The table below lists the Poisson's ratio, elastic constant C13, mean nearest-neighbour distance and elastic constant C33 of 17 crystals of space group P-3m1 that contain carbon, all of which were calculated with r2SCAN in the unnamed code.

| crystal | Poisson's ratio | C13 (GPa) | mean nearest-neighbour distance (Å) | C33 (GPa) |
|---|---|---|---|---|
| K2PdC2 | 0.311 | 11.4 | 2.1033 | 261.3 |
| Hf2PC | 0.296 | 103.3 | 2.4115 | 343.4 |
| TaNb2C3 | 0.220 | 195.5 | 2.2295 | 566.7 |
| Nb4Al2CN | 0.250 | 130.3 | 2.3514 | 336.4 |
| ZrTaC2 | 0.205 | 156.0 | 2.2741 | 533.1 |
| Hf2TiCN2 | 0.213 | 149.2 | 2.2252 | 497.8 |
| Rb2PdC2 | 0.318 | 10.3 | 2.1657 | 232.7 |
| Hf2TiC3 | 0.195 | 124.3 | 2.2605 | 491.1 |
| ZrHf2C2N | 0.193 | 120.7 | 2.2874 | 496.8 |
| HfTa2C3 | 0.203 | 177.4 | 2.2488 | 573.6 |
| Zr2TaC2N | 0.219 | 168.9 | 2.2801 | 495.1 |
| HfTi2CN2 | 0.207 | 146.5 | 2.1696 | 488.0 |
| Cs2PdC2 | 0.328 | 10.1 | 2.2363 | 205.7 |
| HfNb2CN2 | 0.249 | 200.4 | 2.2076 | 464.4 |
| Na2PdC2 | 0.310 | 17.1 | 1.9485 | 359.3 |
| Zr2BC | 0.262 | 148.1 | 2.3933 | 283.9 |
| Hf2TaC3 | 0.189 | 139.7 | 2.2738 | 549.7 |

A general tendency emerges from the data, in that a lower Poisson's ratio is usually found in crystals with a higher elastic constant C33. One pair that departs from this trend is TaNb2C3 and Hf2TiC3. Although the elastic constant C33 of TaNb2C3 is higher (566.7 GPa compared with 491.1 GPa), its Poisson's ratio of 0.220 is higher than the 0.195 found for Hf2TiC3.